### Crystals that contain carbon: band gaps

Collected here are 6 crystals that contain carbon together with their band gaps, as calculated in VASP 6.6.1 with revTPSS. The geometries were taken from an earlier relaxation with r2SCAN+rVV10, a method different from the one used here. The mean atomic mass in the table is not a result of the calculations but follows directly from the formula.

```
crystal  structure  mean atomic mass (u)  band gap (eV)
SiC       P6_3/mmc                 20.05          1.122
CuCNO           Cm                 26.39          2.316
AgCNO           Cm                 37.47          2.304
GeC       P6_3/mmc                 42.32          0.581
SnC       P6_3/mmc                 65.36          0.198
GePbC2        P3m1                 75.96          0.000
```

At 2.316 eV, the band gap of CuCNO is the largest in the table. At the other end stands GePbC2, whose band gap of 0.000 eV is the smallest. The band gap and the mean atomic mass largely run against each other: a larger band gap usually comes with a lower mean atomic mass. CuCNO and SiC provide a counterexample. The band gap of CuCNO is larger (2.316 eV against 1.122 eV), but the mean atomic mass of CuCNO is higher (26.39 u against 20.05 u). Along the series SiC 1.122 eV, GeC 0.581 eV, SnC 0.198 eV, in which a single element moves down its group, the band gap falls at each step.